**Effective electron mass, density, band gap and volume per atom of crystals of space group P4/mmm**

This table gathers calculated values of the effective electron mass, density, band gap and volume per atom for 11 crystals of space group P4/mmm. All of them come from r2SCAN calculations run in GPAW.

```
crystal,electron mass (mₑ),density (g/cm³),band gap (eV),volume per atom (Å³)
Li6BiSb,0.33,4.2,0.771,18.3
Ba2ScNbO6,0.48,6.0,0.878,14.1
SrMgSe2,0.17,4.2,1.600,26.4
RbNaH2,0.50,2.1,2.504,21.4
YAl5N6,0.24,4.4,1.089,9.7
SrMgTe2,0.22,4.6,0.555,32.8
CsCdIBr2,0.16,4.8,0.878,36.9
SrMgS2,0.23,3.1,2.297,23.4
RbLiH2,0.58,2.0,2.350,19.7
ScTlF4,0.64,5.1,4.876,17.8
CsN3,0.71,3.2,4.217,22.8
```

Looking at the effective electron mass column, CsN3 stands at the top with 0.71 mₑ, whereas CsCdIBr2, at 0.16 mₑ, has the smallest effective electron mass of the table. For most pairs of crystals in the table, the one whose band gap is larger also has the larger effective electron mass.

The comparison between SrMgSe2 and Li6BiSb departs from this pattern, since SrMgSe2 has the larger band gap, 1.600 eV against 0.771 eV, while its effective electron mass is smaller, 0.17 mₑ against 0.33 mₑ. With one element stepping down its group through SrMgS2 0.23 mₑ, SrMgSe2 0.17 mₑ, SrMgTe2 0.22 mₑ, the effective electron mass follows no single direction. If the crystals that contain magnesium are taken separately, their 3 values of effective electron mass average 0.21 mₑ, whereas the others average 0.46 mₑ.